Here we have 8 crystals of space group R3m. For each one the table gives the mean nearest-neighbour distance and density. These are calculated values, from AM05 runs in SIESTA.

```
crystal       mean nearest-neighbour distance (Å)  density (g/cm³)
Cd2TeSe                                    2.6966             5.65
Sb3As                                      2.8478             6.45
ZnCd2HgSe2S2                               2.5078             5.71
Zn2TeSe                                    2.5170             5.37
Al2SbAs                                    2.5417             3.94
Hg2TeSe                                    2.7187             7.78
Cd2TeS                                     2.5929             5.47
SiGe                                       2.4053             3.83
```

A rough rule holds in this set. A larger mean nearest-neighbour distance tends to come with a higher density. Treat it as a tendency only. Here is a case that breaks the rule. Al2SbAs has a mean nearest-neighbour distance of 2.5417 Å, ZnCd2HgSe2S2 one of 2.5078 Å. So the mean nearest-neighbour distance is larger for Al2SbAs. Its density is 3.94 g/cm³, though, and that is lower than 5.71 g/cm³ for ZnCd2HgSe2S2. Now group the crystals. Take the 4 that contain selenium. Their density averages 6.13 g/cm³. For the rest, the average is 4.92 g/cm³.